The following values of minimum direct gap and mean nearest-neighbour distance were obtained from HSE06+D3 calculations in VASP for 12 crystals of three elements.

| crystal | structure | minimum direct gap (eV) | mean nearest-neighbour distance (Å) |
|---|---|---|---|
| H3C4O | P2_1/c | 3.84 | 1.1477 |
| Bi4As2Se3 | P-3m1 | 0.74 | 2.8766 |
| Sb2Te2Se | P-1 | 0.42 | 2.9060 |
| NbBr2O | C2 | 2.09 | 2.2054 |
| La2Te2S | R-3m | 1.90 | 3.0896 |
| ScNbF8 | Amm2 | 6.32 | 1.9440 |
| NbInF8 | Amm2 | 6.33 | 1.9670 |
| MgGa2Se4 | R-3m | 1.32 | 2.4067 |
| NbAlF8 | Amm2 | 6.47 | 1.7554 |
| CaCl2O4 | Ccce | 4.70 | 1.6817 |
| In2TeSe | P3m1 | 0.93 | 2.7391 |
| HfW2O8 | P-3m1 | 5.32 | 1.7901 |

As a general tendency, the mean nearest-neighbour distance is smaller where the minimum direct gap is larger. The tendency does not hold for every pair. For NbInF8, the minimum direct gap is larger than for H3C4O (6.33 eV and 3.84 eV), but the mean nearest-neighbour distance is larger (1.9670 Å and 1.1477 Å). Of all crystals listed, NbAlF8 has the largest minimum direct gap (6.47 eV), while Sb2Te2Se has the smallest (0.42 eV).